The gap between filled and empty levels, distance to the site's neighbours and change in volume per atom below were calculated for 16 point defects in crystals that contain oxygen with r2SCAN, using the unnamed code.

```
crystal	crystal structure	defect	gap between filled and empty levels (eV)	mean distance to neighbours (Å)	change in volume (%)
Li2TaNbO6	R3	Zr-doped, cell of 40 atoms	0.000	2.088	1.3
ZrO2	P2_1/c	Zn-doped, cell of 24 atoms	0.341	2.200	-0.2
HfO2	P4_2/nmc	Gd-doped, cell of 24 atoms	0.000	2.305	2.8
Ta2O5	Pmmn	25% Zr	0.000	2.091	3.4
SrSnO3	Pnma	12.5% In	0.000	2.135	1.1
WO3	P4/ncc	25% Er	0.000	2.114	9.4
Na2BiSbO4	C2	N-doped, cell of 32 atoms	0.735	2.240	0.2
Y2O3	Ia-3	Ce-doped, cell of 40 atoms	0.866	2.377	1.0
BaTiO3	R3m	Y-doped, cell of 35 atoms	0.000	2.752	-3.1
SrTiO3	cubic perovskite	Ce-doped, cell of 40 atoms	2.278	2.126	5.3
RbReO4	I4_1/a	W-doped, cell of 48 atoms	0.211	1.783	0.1
BiFeO3	R3c	Be-doped, cell of 40 atoms	0.000	2.178	-1.2
Zn2SiO4	I-42d	B-doped, cell of 42 atoms	0.000	1.515	-2.8
CdSbO3	R3	In-doped, cell of 40 atoms	0.000	2.183	0.1
SnO2	Pbcn	P-doped, cell of 24 atoms	0.000	2.186	7.9
CaCdC2O6	R-3	Ag-doped, cell of 40 atoms	0.000	2.338	-0.7
```

The largest distance to the site's neighbours belongs to Y-doped BaTiO3 (2.752 Å), the smallest to B-doped Zn2SiO4 (1.515 Å). Here change in volume per atom says little about distance to the site's neighbours.